On the mean nearest-neighbour distance and density of crystals of space group P3m1

Collected below are the mean nearest-neighbour distance and density of 9 crystals of space group P3m1, obtained from MACE-MPA-0 calculations carried out with MACE 0.3.16. Unlike the other columns, the mean atomic mass requires no calculation, since it is fixed by the formula.

| crystal | mean nearest-neighbour distance (Å) | mean atomic mass (u) | density (g/cm³) |
|---|---|---|---|
| Ga2AsN | 2.12 | 57.1 | 5.48 |
| AlGa5N6 | 1.95 | 38.3 | 5.52 |
| GaB2Sb3 | 2.38 | 76.1 | 5.85 |
| LaGdSeO2 | 2.49 | 81.4 | 6.90 |
| Cr2Mo2CN3 | 2.09 | 43.7 | 7.79 |
| Ni2CuSn | 2.55 | 74.9 | 9.29 |
| Ta2GeSnC2 | 2.17 | 96.2 | 9.49 |
| HfVN2 | 2.15 | 64.4 | 10.42 |
| Co2NiPt | 2.49 | 92.9 | 12.34 |

- Broadly speaking, mean nearest-neighbour distance and mean atomic mass move together: the crystals whose mean nearest-neighbour distance is larger mostly show a higher mean atomic mass.
- The tendency is not without exceptions. Thus Ni2CuSn has a larger mean nearest-neighbour distance than Ta2GeSnC2 (2.55 Å against 2.17 Å), yet its mean atomic mass is lower: 74.9 u compared with 96.2 u.
- Despite an almost equal mean nearest-neighbour distance, 2.17 Å for Ta2GeSnC2 and 2.15 Å for HfVN2, the two crystals show a distinctly different mean atomic mass: 96.2 u and 64.4 u, respectively.